## Crystals of space group C2: formation energy, band gap and mean nearest-neighbour distance

This table holds calculated values of formation energy, band gap and mean nearest-neighbour distance for 14 crystals of space group C2. The calculations used PBEsol and were run in VASP.

```
crystal         formation energy (eV/atom)  band gap (eV)  mean nearest-neighbour distance (Å)
Si2SnO6                              -2.37          3.321                                1.662
Zr2HfSi2PbO12                        -2.65          2.401                                1.773
AlGa2P3                              -0.46          1.478                                2.357
Si2SnS6                              -0.48          1.451                                2.167
Al2Ag2Se3S                           -0.62          1.293                                2.373
Ga4N3F3                              -1.18          1.286                                1.948
Al3GaAg4Te4Se4                       -0.39          0.735                                2.526
GePb2O6                              -1.12          0.283                                1.940
MgZnCo2F10                           -2.19          0.225                                1.902
AlIn3Cu2Au2Te8                       -0.21          0.000                                2.629
Cu4SiSn3P8                           -0.04          0.000                                2.296
FeCuP2O7                             -1.78          0.000                                1.621
HfTiSi3Ge                            -0.58          0.000                                2.597
VCrP8                                -0.41          0.000                                2.222
```

The table shows a tendency for the formation energy to rise along with the mean nearest-neighbour distance. An exception appears between HfTiSi3Ge (mean nearest-neighbour distance 2.597 Å, formation energy -0.58 eV/atom) and Cu4SiSn3P8 (mean nearest-neighbour distance 2.296 Å, formation energy -0.04 eV/atom). The mean nearest-neighbour distance is larger for HfTiSi3Ge, but its formation energy is lower. A similar mean nearest-neighbour distance does not guarantee a similar formation energy. GePb2O6 and MgZnCo2F10 have mean nearest-neighbour distances of 1.940 Å and 1.902 Å but formation energies of -1.12 eV/atom and -2.19 eV/atom. With PBEsol, calculated band gaps usually fall below measured values.